**Table of density and mean nearest-neighbour distance for crystals of space group Pmm2**

For 11 crystals of space group Pmm2, this entry gives density and mean nearest-neighbour distance as obtained from r2SCAN calculations in VASP 6.6.1. The column of mean atomic masses is taken from the formulas and not from the calculations. Not all of these crystals need exist outside of calculations, since calculations of this kind do not show whether they can be made.

| crystal | density (g/cm³) | mean nearest-neighbour distance (Å) | mean atomic mass (u) |
|---|---|---|---|
| Mg2ZnCdO4 | 5.8 | 2.1220 | 36.3 |
| In2Au2SnSb | 9.6 | 2.8694 | 144.0 |
| ZrTiSi2 | 4.9 | 2.6497 | 48.8 |
| Si11Sn | 2.8 | 2.3706 | 35.6 |
| TiVGe2 | 6.7 | 2.6452 | 61.0 |
| Ti3NbO8 | 2.9 | 1.8735 | 30.4 |
| Si5Ge3 | 3.5 | 2.3820 | 44.8 |
| Si4GeC3 | 3.7 | 1.9628 | 27.6 |
| Cd4TeS3 | 5.1 | 2.5869 | 84.2 |
| Hg4Te2SeS | 7.7 | 2.6843 | 146.1 |
| Ga4As3P | 5.0 | 2.4092 | 66.8 |

Crystals with a higher mean atomic mass tend to have a higher density as well. Compared with Mg2ZnCdO4, ZrTiSi2 has a higher mean atomic mass, 48.8 u against 36.3 u. Even so, its density of 4.9 g/cm³ is lower than that of Mg2ZnCdO4, 5.8 g/cm³. With more room per atom (16.5 Å³ compared with 10.5 Å³ for Mg2ZnCdO4), ZrTiSi2 is less dense even though its atoms are heavier. Density is the mean atomic mass divided by the volume per atom, and here the volume wins. Also at odds with the tendency is Si11Sn relative to Si4GeC3. Its mean atomic mass (35.6 u) is higher than that of Si4GeC3 (27.6 u), and still its density (2.8 g/cm³) is lower than the value for Si4GeC3 (3.7 g/cm³). The lower density of Si11Sn compared with Si4GeC3, despite its heavier atoms, comes from the volume per atom, which is 21.1 Å³ for Si11Sn and 12.4 Å³ for Si4GeC3. Since density is the mean atomic mass divided by this volume, the volume difference decides the result. Close in mean atomic mass at 36.3 u and 35.6 u, Mg2ZnCdO4 and Si11Sn stand well apart in density, at 5.8 g/cm³ and 2.8 g/cm³.